Table lists 9 crystals with the half-Heusler structure with minimum direct gaps, calculated with PBEsol0 in PySCF. Geometry from a prior relaxation with PBEsol. Mean atomic mass: taken from the formula, not computed.

| crystal | mean atomic mass (u) | minimum direct gap (eV) |
|---|---|---|
| ZrPtSi | 104.80 | 3.328 |
| TiPtSi | 90.34 | 3.508 |
| LiZnAs | 49.08 | 1.991 |
| TiPtSn | 120.55 | 3.007 |
| LiZnP | 34.43 | 3.123 |
| VFeSb | 76.18 | 2.813 |
| HfPtSi | 133.89 | 3.677 |
| TiPtGe | 105.19 | 3.382 |
| LiZnN | 28.78 | 2.340 |

Crystals with a higher mean atomic mass mostly have a larger minimum direct gap as well. TiPtSn and TiPtSi go against the trend. Mean atomic mass: 120.55 u and 90.34 u. Minimum direct gap: 3.007 eV and 3.508 eV, so the minimum direct gap of TiPtSn is smaller. 5 crystals contain platinum. Their mean minimum direct gap is 3.380 eV, against 2.567 eV for the rest.